Computed lattice parameter b and volume per atom for a set of crystals of space group Ama2

The table lists the lattice parameter b and volume per atom of 9 crystals of space group Ama2, calculated with PBEsol in CP2K 2026.2.

```
crystal,b (Å),volume per atom (Å³)
ZnIn2S4,7.698,23.503
W3Mo,7.093,15.858
TaW3,7.182,16.372
InAgS2,8.195,24.215
TiW3,7.085,15.871
ZnAg2SnTe4,9.046,32.410
NbW3,7.168,16.365
In2CuAgS4,7.938,22.588
CuInS2,7.795,20.975
```

The largest lattice parameter b here belongs to ZnAg2SnTe4 (9.046 Å), and the smallest to TiW3 (7.085 Å). Crystals with a larger lattice parameter b generally have a larger volume per atom as well, though not without exception.

The tendency does not hold for W3Mo and TiW3. Although W3Mo has a larger lattice parameter b (7.093 Å, against 7.085 Å for TiW3), its volume per atom of 15.858 Å³ is smaller than the 15.871 Å³ of TiW3. Crystals that contain silver, of which there are 3, have a mean lattice parameter b of 8.393 Å. The rest average 7.337 Å.